The table lists distance to the site's neighbours and change in volume per atom for 12 point defects in crystals that contain iodine. All values were calculated with PBEsol in VASP.

```json
[
  {"crystal": "CsIO3", "crystal structure": "R3m", "defect": "25% Si, −1.6% biaxial strain in the (0001) plane", "mean distance to neighbours (Å)": 1.5834, "change in volume (%)": 0.61},
  {"crystal": "Cu4I3Cl", "crystal structure": "P-42m", "defect": "8.33% S, −1% biaxial strain in the (001) plane", "mean distance to neighbours (Å)": 2.1744, "change in volume (%)": -1.96},
  {"crystal": "LiCu3I4", "crystal structure": "P-43m", "defect": "Br-doped, cell of 32 atoms", "mean distance to neighbours (Å)": 2.4843, "change in volume (%)": -1.29},
  {"crystal": "NaIO2F2", "crystal structure": "Cmcm", "defect": "Hg-doped, cell of 24 atoms", "mean distance to neighbours (Å)": 2.5439, "change in volume (%)": 5.40},
  {"crystal": "MgScSe2I", "crystal structure": "I-4m2", "defect": "Zr-doped, cell of 25 atoms", "mean distance to neighbours (Å)": 2.5565, "change in volume (%)": 0.30},
  {"crystal": "Sr2IN", "crystal structure": "R-3m", "defect": "O-doped, cell of 28 atoms", "mean distance to neighbours (Å)": 2.6674, "change in volume (%)": -1.01},
  {"crystal": "LiAg3I4", "crystal structure": "P-43m", "defect": "Zn-doped, cell of 32 atoms", "mean distance to neighbours (Å)": 2.8283, "change in volume (%)": 0.94},
  {"crystal": "Hg2AsI", "crystal structure": "R3m", "defect": "Te-doped, cell of 28 atoms", "mean distance to neighbours (Å)": 2.8471, "change in volume (%)": 2.12},
  {"crystal": "CsRbSnI6", "crystal structure": "F-43m", "defect": "16.7% Te", "mean distance to neighbours (Å)": 2.8716, "change in volume (%)": -5.69},
  {"crystal": "NaAlI4", "crystal structure": "Pnma", "defect": "K-doped, cell of 24 atoms", "mean distance to neighbours (Å)": 3.4980, "change in volume (%)": 3.55},
  {"crystal": "Rb2SI3Br3", "crystal structure": "R3m", "defect": "25% Sr", "mean distance to neighbours (Å)": 3.6879, "change in volume (%)": 0.69},
  {"crystal": "CsRbPtI6", "crystal structure": "F-43m", "defect": "Ba-doped, cell of 36 atoms", "mean distance to neighbours (Å)": 3.8078, "change in volume (%)": -2.53}
]
```

At the top for change in volume per atom stands Hg-doped NaIO2F2, with 5.40 %. At the bottom stands CsRbSnI6 with 16.7% Te, with −5.69 %. Here the change in volume per atom of a crystal does not help to predict its distance to the site's neighbours. Averaged over the 3 crystals that contain caesium, the change in volume per atom is −2.54 %. Over all other crystals it is 0.97 %.